Here you will find calculated values of the band gaps for 18 crystals that contain selenium. The calculations were done with G0W0@r2SCAN in VASP. All crystal structures in this set come from an earlier relaxation with r2SCAN. The column with the mean atomic mass is derived from the formula of each crystal rather than calculated.

| crystal | structure | mean atomic mass (u) | band gap (eV) |
|---|---|---|---|
| Al4SeC2S | I-4 | 30.4 | 2.466 |
| Mg2SeS | I-42d | 39.9 | 4.817 |
| LiAlSe2 | I-42d | 48.0 | 4.586 |
| CuBSe2 | I-42d | 58.1 | 2.083 |
| LiGaSe2 | I-42d | 58.7 | 3.758 |
| MgZn3Se4 | P3m1 | 67.0 | 2.863 |
| BeCdSe2 | P-4m2 | 69.8 | 2.751 |
| LiInSe2 | I-42d | 69.9 | 3.013 |
| InCuSeS | Cc | 72.3 | 0.339 |
| BeCd2Se3 | P3m1 | 78.5 | 1.969 |
| BeCd3Se4 | P-43m | 82.8 | 2.257 |
| Cu2HgSiSe4 | I-42m | 84.0 | 0.435 |
| CdSe | zinc blende | 95.7 | 1.539 |
| CdSe | wurtzite | 95.7 | 1.625 |
| PtSnSe4 | Imma | 104.9 | 1.083 |
| CdHgSeS | Pmm2 | 106.0 | 0.651 |
| Cd2PbSe3 | P3m1 | 111.5 | 1.698 |
| IrSbSe | P2_13 | 131.0 | 1.554 |

As a general tendency, the band gap is smaller where the mean atomic mass is higher. Compare Cd2PbSe3 with InCuSeS. Although Cd2PbSe3 has the higher mean atomic mass (111.5 u, against 72.3 u for InCuSeS), its band gap of 1.698 eV is larger than the 0.339 eV of InCuSeS. The band gap ranges from 0.339 eV for InCuSeS to 4.817 eV for Mg2SeS.